**Densities across crystals of space group Imma**

We calculate the densities of 17 crystals of space group Imma with PET-OMAD-S, using UPET 0.3.1, and collect the results below. The calculations do not produce the mean atomic mass. The formula determines it.

```
crystal   density (g/cm³)  mean atomic mass (u)
MgGa2O4               5.3                    33
ZnAlInO4              5.8                    39
CdNiO4                4.5                    39
Zn2SnO4               6.4                    45
MgCuAg                6.7                    65
WS3                   6.2                    70
WSnS4                 5.4                    72
TiTaC                10.0                    80
HfWC2                14.4                    97
Ti2CdPb               9.1                   104
LuAlSn                8.1                   107
ZrVRe                11.0                   109
GeSnTe2               6.6                   112
Cd3SnTe4              7.2                   121
HfVRe                14.1                   139
MgPtPb               11.6                   142
HgPtPb               15.4                   201
```

HgPtPb has the highest density in the table, at 15.4 g/cm³, and CdNiO4 the lowest, at 4.5 g/cm³. A higher mean atomic mass usually goes with a higher density in this set. One exception is GeSnTe2 compared with TiTaC. Its mean atomic mass is higher (112 u against 80 u), while its density is lower (6.6 g/cm³ against 10.0 g/cm³). With a volume per atom of 28.297 Å³ against 13.353 Å³, the atoms of GeSnTe2 take up more room than those of TiTaC. This makes GeSnTe2 less dense despite its heavier atoms, since density is mean atomic mass over volume per atom. The tendency also fails for Cd3SnTe4 relative to HfWC2. The mean atomic mass of Cd3SnTe4 is higher, at 121 u against 97 u, but its density is lower, at 7.2 g/cm³ against 14.4 g/cm³. The larger volume per atom of Cd3SnTe4 explains why it is less dense than HfWC2 despite its heavier atoms. Each atom of Cd3SnTe4 occupies 27.794 Å³, compared with 11.100 Å³ in HfWC2, and density is mean atomic mass divided by volume per atom. The mean density is 5.5 g/cm³ over the 4 crystals that contain oxygen and 9.7 g/cm³ over the others.